On the density of states near the Fermi level and work function of films that contain boron

For 6 films that contain boron, the density of states near the Fermi level and work function were calculated with LDA using GPAW, and the results are gathered in the following table.

```
crystal	crystal structure	film	DOS within 0.2 eV of the Fermi level (states/eV per atom)	work function (eV)
MgB2(11-20)	P6/mmm	10.6 Å	0.3	4.66
B5Sb2P3(110)	–	8 Å, Sb at the surface	0.3	4.41
Re2B(101)	I4/mcm	3.5 Å	1.1	4.82
AlRe2B2(110)	Cmmm	5.8 Å	0.8	5.09
LuNi2B2C(100)	I4/mmm	5.1 Å	0.5	4.56
CoB(001)	Pnma	3.9 Å	1.1	5.54
```

Looking across the table, the work function is mostly larger where the density of states near the Fermi level is higher, even if this does not hold for every pair of crystals. Re2B(101) runs against this tendency: its density of states near the Fermi level of 1.1 states/eV per atom is higher than that of AlRe2B2(110) (0.8 states/eV per atom), yet its work function, 4.82 eV, is smaller than the 5.09 eV found for AlRe2B2(110). The largest work function in the table is found for CoB(001), namely 5.54 eV, and the smallest for B5Sb2P3(110), namely 4.41 eV.